# Values of density of states near the Fermi level, shear modulus and mean nearest-neighbour distance calculated for crystals of space group P-6m2

Listed below are the density of states near the Fermi level, shear modulus and mean nearest-neighbour distance of 7 crystals of space group P-6m2, as calculated with PBEsol using GPAW.

```
crystal     DOS within 0.2 eV of the Fermi level (states/eV per atom)  shear modulus (GPa)  mean nearest-neighbour distance (Å)
NaSn2AsBr2                                                        0.1                 13.6                               2.9329
CaLiGa                                                            0.8                 13.8                               2.9204
LaAlGa                                                            0.6                 49.9                               2.7890
TiTaSi2                                                           0.4                 66.4                               2.6507
NbRuGe                                                            0.5                 93.0                               2.5846
ZrNb3N4                                                           0.2                200.8                               2.1919
VReB4                                                             0.3                222.0                               1.9163
```

The shear modulus ranges from 13.6 GPa for NaSn2AsBr2 to 222.0 GPa for VReB4. When the crystals are ranked by shear modulus, the order is the exact reverse of that obtained by ranking them by mean nearest-neighbour distance, without exception.